Here is a table of 11 films with (001) faces with their minimum direct gap and ionisation energy, all calculated with PBEsol in GPAW.

| crystal | crystal structure | film | minimum direct gap (eV) | ionisation energy (eV) |
|---|---|---|---|---|
| LiI(001) | rock salt | 14.8 Å | 4.291 | 5.987 |
| NaH(001) | rock salt | 11.9 Å | 4.030 | 4.139 |
| HfO2(001) | rutile | 9.6 Å | 4.017 | 6.042 |
| KBrO4(001) | I4_1/a | 13.0 Å | 3.106 | 7.605 |
| NaAgCl2(001) | – | 11 Å, Na at the surface | 3.093 | 4.610 |
| SiGeN2O(001) | P2_1 | 14.4 Å | 3.038 | 6.539 |
| ZrTiO4(001) | P2/c | 5.1 Å | 2.660 | 5.988 |
| ZrGeSO3(001) | – | 10 Å, S at the surface | 1.549 | 6.026 |
| Sr2PbSe3(001) | – | 9 Å, Sr at the surface | 1.171 | 4.133 |
| GeO2(001) | rutile | 11.6 Å | 0.652 | 6.910 |
| Ge2Sn(001) | C2/m | 10.8 Å, H-capped | 0.505 | 4.545 |

- Comparing the ionisation energy with the minimum direct gap across the table, no obvious trend shows up.
- A similar ionisation energy does not mean a similar minimum direct gap. NaAgCl2(001) has 4.610 eV and Ge2Sn(001) has 4.545 eV, yet the minimum direct gaps are 3.093 eV and 0.505 eV.
- Splitting the table helps here: the 4 crystals that contain germanium average 1.436 eV in minimum direct gap, the others 3.195 eV.
- LiI(001) has the largest minimum direct gap, at 4.291 eV, while Ge2Sn(001) has the smallest, at 0.505 eV.